Calculated longitudinal speed of sound, shear modulus and formation energy of crystals that contain tellurium

This entry gives the calculated longitudinal speed of sound, shear modulus and formation energy for 10 crystals that contain tellurium, obtained with PET-OMat-S in UPET.

```
crystal          structure  longitudinal speed of sound (km/s)  shear modulus (GPa)  formation energy (eV/atom)
Sc5ZrGaTe2            Amm2                                 4.9                   40                       −0.70
Zn3TeSeS              Imm2                                 4.2                   26                       −0.63
Cd4TeS3               Pmm2                                 3.7                   16                       −0.58
Ge4TeSe2S5              Cm                                 3.5                   10                       −0.12
ZnTe           zinc blende                                 3.5                   19                       −0.48
Al3InAg4Te8             C2                                 3.4                   15                       −0.35
Zn4Hg2Te4SeS            C2                                 3.4                   19                       −0.39
Zn2CdHgTe2Se2           Pc                                 3.3                   18                       −0.46
Pb4Te2SeS             P2/m                                 3.0                   22                       −0.47
GeSnTeSe                P1                                 2.9                   15                       −0.25
```

Sc5ZrGaTe2 shows the highest shear modulus in the table, at 40 GPa, while Ge4TeSe2S5 shows the lowest shear modulus, at 10 GPa. The table shows a tendency for the formation energy to be lower when the shear modulus is higher. Compared with Cd4TeS3, Zn4Hg2Te4SeS has a higher shear modulus (19 GPa against 16 GPa) and still a formation energy that is higher (−0.39 eV/atom against −0.58 eV/atom).